The table lists 14 films with (100) faces. For each, it gives the surface energy and work function. The values were calculated with PBE in VASP.

| crystal | crystal structure | film | surface energy (J/m²) | work function (eV) |
|---|---|---|---|---|
| WO2(100) | rutile | 5.0 Å | 1.7 | 6.211 |
| GaBP2(100) | P-4m2 | 5.3 Å | 1.0 | 5.232 |
| Mg3Zn2O5(100) | C2/m | 17.5 Å | 2.3 | 5.155 |
| TaReSi4(100) | C2/m | 15.8 Å | 2.0 | 5.068 |
| Si2GeSnC2(100) | I-4m2 | 5.3 Å | 1.3 | 4.903 |
| AlCu5(100) | C2/m | 12.7 Å | 1.3 | 4.885 |
| Ni2SiGe(100) | P2_1 | 14.0 Å | 0.6 | 4.563 |
| Mn2AlB2(100) | Cmmm | 10.1 Å | 3.1 | 4.508 |
| W2MoSi6(100) | C2/m | 3.9 Å | 2.4 | 4.497 |
| InBi(100) | P4/nmm | 5.0 Å | 0.3 | 3.998 |
| Ti2SeS(100) | Imm2 | 5.0 Å | 1.2 | 3.917 |
| TaMo(100) | Cmmm | 4.9 Å | 3.1 | 3.752 |
| LaSi2(100) | I4_1/amd | 8.7 Å | 1.0 | 3.440 |
| NaAlGe(100) | P4/nmm | 8.4 Å | 0.5 | 3.257 |

A similar work function did not mean a similar surface energy. GaBP2(100) and Mg3Zn2O5(100) had work function values of 5.232 eV and 5.155 eV, but surface energy values of 1.0 J/m² and 2.3 J/m². In these crystals, the surface energy did not follow the work function in any clear way.